## Crystals of three elements, with calculated density of states near the Fermi level, degree of spin polarisation near the Fermi level and maximum atomic spin moment

For 8 crystals of three elements, the density of states near the Fermi level, degree of spin polarisation near the Fermi level and maximum atomic spin moment were calculated with revPBE in VASP and collected in the table below. The crystal structures had been relaxed beforehand with PBEsol. Unlike the other columns, the mean atomic mass was derived from the formula rather than calculated.

| crystal | DOS within 0.2 eV of the Fermi level (states/eV per atom) | mean atomic mass (u) | degree of spin polarisation (%) | max. spin moment of an atom (μB) |
|---|---|---|---|---|
| GaRu6Sn (P-6m2) | 1.33 | 99.36 | 2.9 | 0.3 |
| CaRuO3 (I4/mcm) | 0.71 | 37.83 | 32.7 | 0.3 |
| HfVN2 (Imm2) | 0.39 | 64.36 | 33.7 | 0.6 |
| AlCoRh (P3m1) | 0.88 | 62.94 | 37.4 | 1.0 |
| RuPbO3 (I4/mcm) | 0.57 | 71.25 | 40.4 | 1.0 |
| LaMnSi (P4/nmm) | 0.71 | 73.98 | 67.9 | 1.9 |
| TiNbO4 (P-4m2) | 0.68 | 34.13 | 91.7 | 0.5 |
| K2MoCl6 (Fm-3m) | 0.56 | 42.98 | 100.0 | 1.7 |

A mean maximum atomic spin moment of 0.5 μB was found for the 3 crystals that contain ruthenium, compared with 1.1 μB for the remainder. Crystals with a larger maximum atomic spin moment tended to have a higher degree of spin polarisation near the Fermi level as well. Not every crystal followed this tendency. AlCoRh, with a maximum atomic spin moment of 1.0 μB, had a larger maximum atomic spin moment than TiNbO4 (0.5 μB), yet its degree of spin polarisation near the Fermi level of 37.4 % was lower than the 91.7 % of TiNbO4.